This table contains calculated mean nearest-neighbour distance and electron affinity for 11 sheets that contain zirconium. Method: r2SCAN. Code: VASP.

| crystal | mean nearest-neighbour distance (Å) | electron affinity (eV) |
|---|---|---|
| ZrSnSe4 | 2.6946 | 6.214 |
| Zr2Hf2Te3Se4S | 2.6871 | 4.976 |
| Zr2HfSe6 | 2.6767 | 5.059 |
| Zr2TeSeS2 | 2.6474 | 5.306 |
| ZrHfTeSe2S | 2.6435 | 4.931 |
| ZrCl2 | 2.6243 | 3.958 |
| ZrHf3Se6S2 | 2.6176 | 5.078 |
| ZrS2 | 2.5697 | 5.228 |
| Zr2HfTiS8 | 2.4918 | 5.489 |
| ZrTiPtS6 | 2.4349 | 5.264 |
| ZrHfO4 | 2.0929 | 3.154 |

The electron affinity ranges from 3.154 eV for ZrHfO4 to 6.214 eV for ZrSnSe4. No clear relation between mean nearest-neighbour distance and electron affinity appears in this table. Zr2TeSeS2 (mean nearest-neighbour distance 2.6474 Å) and ZrCl2 (mean nearest-neighbour distance 2.6243 Å) are nearly equal in mean nearest-neighbour distance but not in electron affinity, which is 5.306 eV for Zr2TeSeS2 and 3.958 eV for ZrCl2.